Crystals that contain lead, calculated density and mean nearest-neighbour distance

For 9 crystals that contain lead, we calculated the density and mean nearest-neighbour distance with SevenNet-l3i5, using SevenNet. The results are collected in the table below. The mean atomic mass is listed for reference and follows from the formula, not from any calculation. Whether all of these crystals can be made is not something these calculations answer. Some of them exist only on paper.

| crystal | density (g/cm³) | mean atomic mass (u) | mean nearest-neighbour distance (Å) |
|---|---|---|---|
| Ge3PbO8 (Immm) | 6.983 | 46.1 | 1.933 |
| TiSiPb2O6 (P4/mmm) | 8.468 | 58.6 | 2.038 |
| MoPbO4 (I4_1md) | 6.813 | 61.2 | 1.977 |
| ZrHfPb2O6 (P4mm) | 8.719 | 78.0 | 2.148 |
| MgCdPb2P4 (I-4) | 5.000 | 84.4 | 2.618 |
| Cd5PbSe3S3 (P3m1) | 5.152 | 91.9 | 2.634 |
| SiGe4SnPb2 (Amm2) | 6.093 | 106.5 | 2.571 |
| Y2Zn4CoPb4 (Pmm2) | 8.874 | 120.6 | 2.899 |
| HgSnPb4Te6 (P-3m1) | 7.796 | 159.5 | 3.201 |

The highest density belongs to Y2Zn4CoPb4, at 8.874 g/cm³. The lowest belongs to MgCdPb2P4, at 5.000 g/cm³. We see no clear connection between the density and the mean atomic mass among these crystals.